## Crystals of space group C2/m: net spin moments per atom

Below are the net spin moments per atom of 6 crystals of space group C2/m. They were calculated with r2SCAN. The program was the unnamed code. The structures used here were not relaxed with the same method. Their relaxation had been done with PBEsol. The mean atomic mass is fixed by the composition. It was not calculated.

\begin{tabular}{lrr}
\hline
crystal & mean atomic mass (u) & net moment per atom (μB) \\
\hline
Mn2PtIr & 124.29 & 1.735 \\
Mn2CrSe3 & 66.46 & 0.167 \\
Nb4VCr2N7 & 44.61 & 0.461 \\
Ti4CrMoN6 & 35.29 & 0.183 \\
Mn2CrS3 & 43.01 & 0.167 \\
Mn2CrTe3 & 90.78 & 0.159 \\
\hline
\end{tabular}

No crystal in the table has a net spin moment per atom above that of Mn2PtIr, which is 1.735 μB. None has a net spin moment per atom below that of Mn2CrTe3, which is 0.159 μB. The net spin moment per atom does not follow the mean atomic mass in any clear way here.